Calculated volume per atom, density and bulk modulus of 9 crystals that contain niobium. Method rVV10, program unnamed.

| crystal | volume per atom (Å³) | density (g/cm³) | bulk modulus (GPa) |
|---|---|---|---|
| Nb2O5 (C2/m) | 14.412 | 4.375 | 151.67 |
| NbWS4 (P-6m2) | 19.301 | 5.807 | 57.15 |
| NbMo3S8 (Imm2) | 18.845 | 4.679 | 57.15 |
| TaNbMo2S8 (Pm) | 19.145 | 5.220 | 55.26 |
| Nb2S3O (Pm) | 18.904 | 4.363 | 51.30 |
| NbW3Se8 (P-6m2) | 21.733 | 8.126 | 50.53 |
| NbWSe4 (P-6m2) | 22.125 | 7.413 | 49.06 |
| NbSe2 (P6_3/mmc) | 23.046 | 6.025 | 45.69 |
| NbTe2 (P6_3/mmc) | 28.254 | 6.820 | 37.09 |

Crystals with a larger volume per atom mostly have a lower bulk modulus. Against the trend, NbWS4 has a larger volume per atom than Nb2S3O, 19.301 Å³ against 18.904 Å³, while its bulk modulus of 57.15 GPa is higher than the 51.30 GPa of Nb2S3O.